Calculated minimum optical phonon frequency and shear modulus of crystals of space group Pm

For 19 crystals of space group Pm, minimum optical phonon frequency and shear modulus were calculated with PET-OMAD-S in UPET and are tabulated below.

```
crystal	min. optical phonon at Γ (cm⁻¹)	shear modulus (GPa)
Si4GeSnN8	103	78
HfTi2MoSi8	119	85
Sn6Te2Se3S	16	23
Sc4AlGa3N8	113	44
Zr3TiSi4	146	92
ScHfTi2Si4	140	86
Si5Ge4SnC2	49	36
Ti3PtGe4	74	40
AlGa4In3As8	33	30
Ti3NbSi4	160	100
Si3Ge3Sn2	33	32
GaIn3SbN3	62	27
Ge6Sn2TeSe7	52	24
AlGaIn6As8	34	26
NbZn2BiN4	72	54
Hf4Ti2C3N3	113	170
Cu5AgSn2	70	38
Ti3PtSi4	73	54
ZrNb2PdSi4	98	51
```

Broadly, a crystal with a higher shear modulus also has a higher minimum optical phonon frequency. One case against the tendency is Si3Ge3Sn2 versus Ge6Sn2TeSe7: shear modulus 32 GPa against 24 GPa, but minimum optical phonon frequency 33 cm⁻¹ against 52 cm⁻¹, so the minimum optical phonon frequency of Si3Ge3Sn2 is lower. With 170 GPa, Hf4Ti2C3N3 tops the table in shear modulus. At the bottom is Sn6Te2Se3S, with 23 GPa. Crystals that contain hafnium (3 in all) average 114 GPa in shear modulus, against 47 GPa for the remaining ones.